## Table of maximum shift of a host atom and outward shift of the neighbours for point defects in crystals that contain antimony

The table lists the maximum shift of a host atom and outward shift of the neighbours of 12 point defects in crystals that contain antimony. All values were calculated with r2SCAN in VASP.

| crystal | crystal structure | defect | max. shift of a host atom (Å) | mean outward shift of neighbours (Å) |
|---|---|---|---|---|
| Al2Ga2SbN3 | Pm | Sb-on-Ga antisite (next to 1 N), cell of 32 atoms | 0.25 | -0.093 |
| PtSbAs | P2_13 | Pt-on-As antisite, cell of 48 atoms | 0.14 | 0.044 |
| BiSb7 | R3m | Sb vacancy (site 2 of 3), cell of 31 atoms | 0.18 | -0.021 |
| Al3In2Sb3As2 | Cm | As-on-In antisite (next to 4 Sb), cell of 30 atoms | 0.16 | -0.024 |
| Ga2In3Sb2As3 | R3m | As-on-In antisite (next to 1 As and 3 Sb), cell of 30 atoms | 0.08 | -0.020 |
| AlGaIn2Sb4 | P-4m2 | In-on-Ga antisite, cell of 32 atoms | 0.13 | 0.124 |
| In3SbAs2 | P3m1 | Sb-on-In antisite (next to 4 As), cell of 24 atoms | 0.12 | 0.073 |
| In6SbAs4P | Pm | In-on-As antisite (site 1 of 4), cell of 24 atoms | 0.17 | 0.123 |
| Al2Ga3Sb3As2 | R3m | Ga vacancy (next to 1 As and 3 Sb), cell of 29 atoms | 0.36 | -0.314 |
| Ga4In2SbAs5 | P3m1 | As vacancy (site 1 of 5), cell of 35 atoms | 0.53 | -0.235 |
| In2SbP | P3m1 | P-on-In antisite (next to 1 P and 3 Sb), cell of 36 atoms | 0.17 | -0.069 |
| Al5Ga3Sb8 | Cm | Al vacancy (site 3 of 4), cell of 31 atoms | 0.23 | -0.177 |

Where the outward shift of the neighbours is larger, the maximum shift of a host atom is usually smaller. Compare the In-on-As antisite in In6SbAs4P with the As-on-In antisite in Ga2In3Sb2As3. The outward shift of the neighbours is larger for the In-on-As antisite in In6SbAs4P (0.123 Å against -0.020 Å). The maximum shift of a host atom is larger for the In-on-As antisite in In6SbAs4P (0.17 Å against 0.08 Å). This runs against the tendency. 6 crystals in the table contain gallium. Their mean outward shift of the neighbours is -0.119 Å. The mean for the other crystals is 0.021 Å. Among these crystals, the outward shift of the neighbours is largest for the In-on-Ga antisite in AlGaIn2Sb4 (0.124 Å). It is smallest for the Ga vacancy in Al2Ga3Sb3As2 (-0.314 Å).